## A table of elastic constant C13 and elastic constant C11 for crystals that contain niobium

The table below lists the elastic constant C13 and elastic constant C11 of 9 crystals that contain niobium, all calculated with PBE in VASP.

| crystal | C13 (GPa) | C11 (GPa) |
|---|---|---|
| Ca2NbAlO6 (P4/mmm) | 95 | 353.2 |
| NbMoN2 (P-6m2) | 195 | 562.1 |
| TaNbSe8 (P422) | 11 | 107.7 |
| Ba2ZrNbO6 (P4/mmm) | 87 | 303.4 |
| HfNbN2 (P-6m2) | 146 | 530.9 |
| Ta2NbC3 (P-3m1) | 202 | 582.8 |
| NaNbSe2 (P6_3/mmc) | 32 | 126.7 |
| Nb2BP (P6_3/mmc) | 144 | 336.0 |
| TaNbB2 (P4/mmm) | 88 | 448.1 |

Of all entries, Ta2NbC3 has the highest elastic constant C11 at 582.8 GPa, and TaNbSe8 has the lowest elastic constant C11 at 107.7 GPa. On the whole, elastic constant C11 and elastic constant C13 go together here: where the elastic constant C11 is higher, the elastic constant C13 is usually higher too. Exceptions exist. Take TaNbB2: its elastic constant C11, 448.1 GPa, is higher than that of Nb2BP, 336.0 GPa. Yet its elastic constant C13, 88 GPa, is lower than that of Nb2BP, 144 GPa.